The table lists the surface energy and mean nearest-neighbour distance of 9 films with (100) faces, calculated with rigid-ion Morse in LAMMPS 22 Jul 2025.

| crystal | crystal structure | film | surface energy (J/m²) | mean nearest-neighbour distance (Å) |
|---|---|---|---|---|
| GeO2(100) | Pbcn | 8.6 Å | 2.8 | 1.8017 |
| GeSnO4(100) | P-42_1m | 7.0 Å | 2.0 | 1.8301 |
| ZrO2(100) | I4_1/amd | 4.0 Å | 1.9 | 2.0541 |
| BaSrZr2O6(100) | I-42m | 5.8 Å | 1.8 | 2.1517 |
| Al2O3(100) | C2/m | 17.2 Å | 1.7 | 1.7449 |
| MgZnO2(100) | Pmn2_1 | 9.9 Å | 1.3 | 1.9438 |
| ZrTiO4(100) | C2/m | 6.1 Å | 1.1 | 1.9032 |
| TiO2(100) | C2/m | 5.9 Å | 1.0 | 1.8387 |
| MgSiO3(100) | C2/m | 18.9 Å | 0.9 | 1.6957 |

The largest mean nearest-neighbour distance in the table belongs to BaSrZr2O6(100) (2.1517 Å), the smallest to MgSiO3(100) (1.6957 Å). Within this set, surface energy and mean nearest-neighbour distance appear unrelated.